I calculated the band gaps of 12 crystals that contain arsenic with HSEsol, using VASP, and collected the results in the following table. The crystal structures used here had been relaxed beforehand with PBE. Unlike the other columns, the mean atomic mass did not come from the calculations, since it follows from the formula alone.

| crystal | structure | band gap (eV) | mean atomic mass (u) |
|---|---|---|---|
| PdPtAsI | P3m1 | 0.00 | 125.83 |
| In3SbAs2 | I-4m2 | 0.00 | 102.68 |
| AlIn4AuAs5P | Cm | 0.00 | 90.73 |
| Cd2AsCl | P3m1 | 0.00 | 83.80 |
| GaInAs2 | R3m | 0.15 | 83.60 |
| In3AsP2 | Cm | 0.73 | 80.22 |
| Ga4Sb2AsP | P-42m | 0.52 | 78.54 |
| AlIn3As2P2 | Cm | 1.03 | 72.90 |
| Al4SbAs3 | P-43m | 1.32 | 56.81 |
| Al4BAs5 | R3m | 0.91 | 49.33 |
| Y2ScAsN4 | Pmm2 | 0.61 | 44.21 |
| Al3As2P | P3m1 | 2.02 | 43.63 |

For the 5 crystals that contain aluminium, the mean band gap came to 1.06 eV, compared with 0.29 eV for all the others. Crystals with a larger band gap tended to have a lower mean atomic mass. An exception to this was AlIn3As2P2: its band gap (1.03 eV) was larger than that of Y2ScAsN4 (0.61 eV), but its mean atomic mass (72.90 u) was higher than that of Y2ScAsN4 (44.21 u). These calculations did not show whether all of these crystals can actually be made, and some of them exist only on paper.